Using FLEUR with PBEsol, we computed maximum atomic spin moment and density of states near the Fermi level for 10 point defects in crystals that contain nickel. The values follow.

| crystal | crystal structure | defect | max. spin moment of an atom (μB) | DOS within 0.4 eV of the Fermi level (states/eV per atom) |
|---|---|---|---|---|
| ZrNi5 | F-43m | 20% Ag | 0.00 | 0.7 |
| NbCo2Ni | P4/mmm | 25% Zr | 0.51 | 0.8 |
| Ni | fcc | Mg-doped, cell of 27 atoms | 0.68 | 1.5 |
| Ni2Pt | P-3m1 | 25% Ag, −3% biaxial strain in the (0001) plane | 0.75 | 1.2 |
| NiGe | Pnma | 25% Fe | 0.85 | 0.4 |
| Ni2Pd | CdI2 type | 11.1% Co | 1.95 | 1.4 |
| Fe7CoNi6 | P4/mmm | 16.7% Cu | 2.54 | 1.0 |
| CoNiCu2 | I-4m2 | 20% Fe | 2.77 | 1.0 |
| FeNi3 | Cu3Au type | 12.5% Zn | 2.83 | 0.8 |
| FeCoNiPt | P2/m | 25% Zn | 2.85 | 1.0 |

Across these crystals, the density of states near the Fermi level says little about the maximum atomic spin moment. With 1.5 states/eV per atom, Mg-doped Ni tops the table in density of states near the Fermi level. At the bottom is NiGe with 25% Fe, with 0.4 states/eV per atom.